Calculated cohesive energies for crystals that contain boron

The table below gives the cohesive energies of 11 crystals that contain boron, as calculated with Hartree-Fock in VASP 6.6.1. Structural relaxation had been carried out beforehand with HSE06. Unlike the other columns, the mean atomic mass follows from the formula and not from the calculations.

| crystal | cohesive energy (eV/atom) | mean atomic mass (u) |
|---|---|---|
| AgBS2 (I-42d) | 2.350 | 46 |
| B2AsP (Cm) | 3.053 | 32 |
| BAs (wurtzite) | 2.763 | 43 |
| LiAgB2O4 (I-4) | 3.678 | 25 |
| LiBS2 (I-42d) | 2.894 | 20 |
| B4AsP3 (Cm) | 3.211 | 26 |
| AlB2SbAs2 (P3m1) | 2.233 | 53 |
| LiAgB2S4 (I-4) | 2.609 | 33 |
| AlB2SbP2 (P3m1) | 2.503 | 39 |
| BP (wurtzite) | 3.382 | 21 |
| LiAgB2Se4 (I-4) | 2.218 | 57 |

The cohesive energy and the mean atomic mass broadly run in opposite directions: the crystals with a higher cohesive energy mostly have a lower mean atomic mass. Against this tendency, LiAgB2O4 has a higher cohesive energy than LiBS2 (3.678 eV/atom against 2.894 eV/atom) and still a higher mean atomic mass (25 u against 20 u). When one element is exchanged for heavier members of the same group, as in LiAgB2O4 3.678 eV/atom, LiAgB2S4 2.609 eV/atom, LiAgB2Se4 2.218 eV/atom, the cohesive energy falls at each step.